## Density, mean nearest-neighbour distance and density of states near the Fermi level: results for crystals of space group P-3m1

The table below lists density, mean nearest-neighbour distance and density of states near the Fermi level for 7 crystals of space group P-3m1, calculated with AM05 in VASP 6.6.1.

\begin{tabular}{lrrr}
\hline
crystal & density (g/cm³) & mean nearest-neighbour distance (Å) & DOS within 0.2 eV of the Fermi level (states/eV per atom) \\
\hline
NbMo2N3 & 9.0 & 2.1448 & 0.638 \\
Ti2NbN3 & 6.5 & 2.1174 & 0.459 \\
NbMoN2 & 8.9 & 2.1740 & 0.382 \\
Ga3Cu2 & 7.5 & 2.4658 & 0.378 \\
Zr2NbN3 & 7.7 & 2.2420 & 0.373 \\
Hf2NbN3 & 12.3 & 2.2107 & 0.330 \\
SrCd2Sb2 & 6.2 & 2.9690 & 0.025 \\
\hline
\end{tabular}

Values of mean nearest-neighbour distance range from 2.1174 Å for Ti2NbN3 to 2.9690 Å for SrCd2Sb2. Mean nearest-neighbour distance generally runs against density of states near the Fermi level: crystals whose density of states near the Fermi level is higher mostly have a smaller mean nearest-neighbour distance. Ga3Cu2 and Hf2NbN3 run against this tendency. Ga3Cu2 has the higher density of states near the Fermi level, 0.378 states/eV per atom against 0.330 states/eV per atom, yet its mean nearest-neighbour distance is larger: 2.4658 Å against 2.2107 Å. In the series Ti2NbN3 2.1174 Å, Zr2NbN3 2.2420 Å, Hf2NbN3 2.2107 Å, only one element changes, but mean nearest-neighbour distance neither rises nor falls throughout.